The following table gives the band gap, ionisation energy and electron affinity of 11 films with (110) faces. Every value in it was calculated with PBE in CP2K 2026.2. These values rest on structures that had already been relaxed, using PBEsol rather than the present method.

| crystal | crystal structure | film | band gap (eV) | ionisation energy (eV) | electron affinity (eV) |
|---|---|---|---|---|---|
| Rb4HCl3(110) | P4/mmm | 12.9 Å | 3.1 | 4.0 | 0.842 |
| LaH3(110) | Fm-3m | 11.7 Å | 0.3 | 2.4 | 2.102 |
| Mg4ZnO5(110) | I4/m | 14.2 Å | 2.4 | 4.7 | 2.288 |
| Sc3Al2N5(110) | I4/mmm | 6.5 Å | 1.0 | 3.7 | 2.619 |
| MgSiN2(110) | I-42d | 9.8 Å | 2.7 | 5.4 | 2.727 |
| YScInN3(110) | I4mm | 4.7 Å | 0.6 | 3.6 | 2.913 |
| ZnS(110) | zinc blende | 3.8 Å | 2.9 | 6.1 | 3.192 |
| ScAlIn2N4(110) | – | 9 Å, Al at the surface | 0.2 | 4.3 | 4.122 |
| Cs2TiBr2Cl4(110) | Imm2 | 12.0 Å | 1.8 | 6.2 | 4.394 |
| GaAlP2(110) | I-42d | 9.6 Å | 1.0 | 5.5 | 4.550 |
| SnSiO4(110) | C222_1 | 5.1 Å | 2.6 | 8.5 | 5.840 |

At one end of the range in electron affinity stands SnSiO4(110) with 5.840 eV, at the other Rb4HCl3(110) with 0.842 eV. Where the ionisation energy is higher, the electron affinity is mostly larger as well. Compare Mg4ZnO5(110) and YScInN3(110). The ionisation energy is 4.7 eV for Mg4ZnO5(110) and 3.6 eV for YScInN3(110), the electron affinity 2.288 eV and 2.913 eV. Here the crystal with the higher ionisation energy has the smaller electron affinity, contrary to the trend.